## Computed volume per atom and density of crystals that contain nitrogen

For 12 crystals that contain nitrogen we calculated the volume per atom and density with PET-MAD-S 1.6 in UPET, and the table collects the results. The mean atomic mass is just the formula's atomic masses averaged, so it is not an output of the calculations.

| crystal | structure | mean atomic mass (u) | volume per atom (Å³) | density (g/cm³) |
|---|---|---|---|---|
| Ta2V3CN4 | I4/mmm | 58 | 9.61 | 10.1 |
| GaInN2 | P3m1 | 53 | 13.44 | 6.6 |
| Zr3Mo2N5 | R-3m | 54 | 11.31 | 7.9 |
| B3PN2 | Imm2 | 15 | 7.72 | 3.3 |
| Al2Ga4In6As9N3 | P3m1 | 72 | 22.29 | 5.4 |
| Sc5Al3N8 | P-6m2 | 26 | 12.13 | 3.6 |
| Al3Ga5N8 | P1 | 34 | 11.02 | 5.1 |
| ScTiN2 | R-3m | 30 | 10.35 | 4.8 |
| In2SbN | P-4m2 | 91 | 23.80 | 6.4 |
| Na4PNCl2 | P3m1 | 26 | 20.70 | 2.1 |
| CaScTlN2 | R3m | 63 | 16.01 | 6.6 |
| AlIn5N6 | P3m1 | 57 | 14.67 | 6.5 |

In general, a higher mean atomic mass comes with a higher density in this table, with some exceptions. Not every pair fits. For Al2Ga4In6As9N3 the mean atomic mass is 72 u and for Zr3Mo2N5 it is 54 u, so Al2Ga4In6As9N3 is ahead there. Its density, however, is lower: 5.4 g/cm³ for Al2Ga4In6As9N3, 7.9 g/cm³ for Zr3Mo2N5. Why is Al2Ga4In6As9N3 less dense than Zr3Mo2N5 when its atoms are heavier? They take up more room (22.29 Å³ per atom against 11.31 Å³), and density is mean atomic mass over volume per atom. That fully accounts for it. The density is highest for Ta2V3CN4 (10.1 g/cm³) and lowest for Na4PNCl2 (2.1 g/cm³). Ta2V3CN4 (58 u) and AlIn5N6 (57 u) are close in mean atomic mass. In density they are clearly apart, at 10.1 g/cm³ and 6.5 g/cm³.